Surface energy and ionisation energy of films with (001) faces

Calculations with r2SCAN in VASP 6.6.1 provide the surface energy and ionisation energy of 8 films with (001) faces, which are given in the table below.

```
crystal	crystal structure	film	surface energy (J/m²)	ionisation energy (eV)
Zn2CuAs2O8(001)	P-1	18.8 Å	0.38	7.7
KNaTe(001)	Pnma	4.6 Å	0.26	3.3
Th2CeO6(001)	Immm	11.7 Å	1.37	4.6
PbS(001)	rock salt	14.9 Å	0.25	4.4
PbSe(001)	rock salt	18.5 Å	0.22	4.6
ZrO2(001)	P2_1/c	10.3 Å	1.56	7.3
YbS(001)	rock salt	8.5 Å	0.62	5.0
KHgS(001)	C2/m	21.3 Å	0.20	3.2
```

On the whole, the crystals with the higher ionisation energy are also those with the higher surface energy. Not every pair follows this pattern. For Zn2CuAs2O8(001) the ionisation energy is 7.7 eV and for Th2CeO6(001) it is 4.6 eV, so Zn2CuAs2O8(001) has the higher ionisation energy, yet the surface energy of Zn2CuAs2O8(001), 0.38 J/m², is lower than the 1.37 J/m² of Th2CeO6(001). The 3 crystals that contain oxygen have a mean surface energy of 1.10 J/m², while the others have one of 0.31 J/m².